**Density of states near the Fermi level and net spin moment per atom for a set of films with (100) faces**

For 7 films with (100) faces, the density of states near the Fermi level and net spin moment per atom were calculated with LDA, using VASP, and the results are collected in the following table. The crystal structures had been relaxed beforehand with PBEsol.

| crystal | crystal structure | film | DOS within 0.2 eV of the Fermi level (states/eV per atom) | net moment per atom (μB) |
|---|---|---|---|---|
| CoRuSiGe(100) | P2_1 | 9.2 Å | 0.5 | 0.0 |
| La2Co2Se2O3(100) | I4/mmm | 6.0 Å | 0.6 | 0.3 |
| Mn2SiGe(100) | P2_1 | 13.7 Å | 0.8 | 0.7 |
| CaMnSi(100) | P4/nmm | 9.7 Å | 0.8 | 0.6 |
| VPt3(100) | I4/mmm | 3.8 Å | 1.5 | 0.0 |
| Mn2FeSn(100) | Ama2 | 6.3 Å | 1.5 | 1.7 |
| LaCeMg4Zn4(100) | – | 9 Å, Ce at the surface | 1.8 | 0.1 |

The net spin moment per atom and the density of states near the Fermi level show no discernible correlation here. A mean density of states near the Fermi level of 0.7 states/eV per atom is found for the 3 crystals that contain silicon, as against 1.4 states/eV per atom for the rest of the table. Of the crystals listed, LaCeMg4Zn4(100) has the highest density of states near the Fermi level, at 1.8 states/eV per atom, and CoRuSiGe(100) the lowest density of states near the Fermi level, at 0.5 states/eV per atom.